Calculated here with LDA in CP2K: densities of states near the Fermi level of 9 crystals that contain nickel, one row per crystal. Before these calculations, all crystal structures had been relaxed with PBE. Unlike the other columns, the mean atomic mass was not obtained from the calculations. It follows from the formula.

```
crystal            mean atomic mass (u)  DOS within 0.2 eV of the Fermi level (states/eV per atom)
Al3Ni2 (P-3m1)                    39.67                                                       0.27
NiSi (Pnma)                       43.39                                                       0.29
GaNi2As (Pmn2_1)                  65.51                                                       0.40
AlNi (CsCl type)                  42.84                                                       0.42
Ni3Cu3Sn2 (R-3m)                  75.52                                                       0.44
NiCuAgSn (Pmn2_1)                 87.20                                                       0.45
TiNiGe2 (Pmn2_1)                  62.95                                                       0.49
MgMn2Al4Ni (Pmmm)                 37.60                                                       0.50
Al4Co3Ni (R3)                     42.93                                                       0.78
```

Across these crystals, mean atomic mass and density of states near the Fermi level do not follow each other in any evident way.